Here you find 9 films with (100) faces that contain silicon, each with its work function and density of states near the Fermi level. These numbers come from PBE calculations run in VASP 6.6.1. Before these calculations, all structures were relaxed with PBEsol.

| crystal | crystal structure | film | work function (eV) | DOS within 0.2 eV of the Fermi level (states/eV per atom) |
|---|---|---|---|---|
| HfSi(100) | Pnma | 3.4 Å | 3.180 | 0.87 |
| VReSi2Sn2(100) | – | 8 Å, Sn at the surface | 4.682 | 0.67 |
| CoPtSiGe(100) | Pmn2_1 | 3.5 Å | 4.669 | 0.62 |
| Si5C(100) | Imm2 | 5.3 Å | 5.109 | 0.55 |
| ZrTi2TaSi4(100) | – | 10 Å, Ta at the surface | 4.072 | 0.50 |
| Hf2Si3Ge(100) | C2 | 8.8 Å | 4.019 | 0.44 |
| Si3Ge2C(100) | Imm2 | 5.4 Å | 4.916 | 0.39 |
| NiSi(100) | Pmmn | 10.4 Å | 4.663 | 0.38 |
| NiPdSi2(100) | Pmn2_1 | 11.9 Å | 4.676 | 0.38 |

For these crystals, the work function and the density of states near the Fermi level appear to be unrelated. CoPtSiGe(100) and NiSi(100) have nearly the same work function (4.669 eV and 4.663 eV), but clearly different values of the density of states near the Fermi level: 0.62 states/eV per atom and 0.38 states/eV per atom.